**Table of volume per atom and density for crystals of space group P-3m1**

For 19 crystals of space group P-3m1, we calculated the volume per atom and density with PBE in VASP 6.6.1, and the results are collected below. Unlike the other columns, the mean atomic mass comes straight from the formula rather than from the calculations.

| crystal | mean atomic mass (u) | volume per atom (Å³) | density (g/cm³) |
|---|---|---|---|
| Ta2W | 181.9 | 17.96 | 16.8 |
| Pr2SbSe2 | 112.3 | 29.41 | 6.3 |
| Sn3Bi2O3 | 102.8 | 38.87 | 4.4 |
| HfTa2N4 | 85.2 | 12.97 | 10.9 |
| In3Cl2 | 83.1 | 32.49 | 4.2 |
| Ti3Sb2Se3 | 78.0 | 23.16 | 5.6 |
| Ge2Br3 | 77.0 | 31.49 | 4.1 |
| As2Se | 76.3 | 23.16 | 5.5 |
| Si2Sb2Se | 75.7 | 22.87 | 5.5 |
| Ca3Sn3N2 | 63.0 | 22.49 | 4.7 |
| MgSbP | 59.0 | 25.09 | 3.9 |
| Sr2BN | 50.0 | 21.97 | 3.8 |
| Y2CF2 | 45.6 | 14.99 | 5.0 |
| Li2Sn | 44.2 | 21.97 | 3.3 |
| Li2ZrO2 | 27.4 | 9.67 | 4.7 |
| Si4O | 25.7 | 13.15 | 3.2 |
| Na6HF5 | 19.5 | 13.14 | 2.5 |
| C3N2 | 12.8 | 5.71 | 3.7 |
| B2C | 11.2 | 6.26 | 3.0 |

- Broadly speaking, crystals whose volume per atom is larger mostly have a higher mean atomic mass too.
- One exception is MgSbP against Ta2W: MgSbP has the larger volume per atom (25.09 Å³ against 17.96 Å³), yet its mean atomic mass is lower, at 59.0 u compared with 181.9 u.
- Of the crystals in the table, 3 contain carbon. Their mean volume per atom is 8.99 Å³, while that of the others is 22.49 Å³.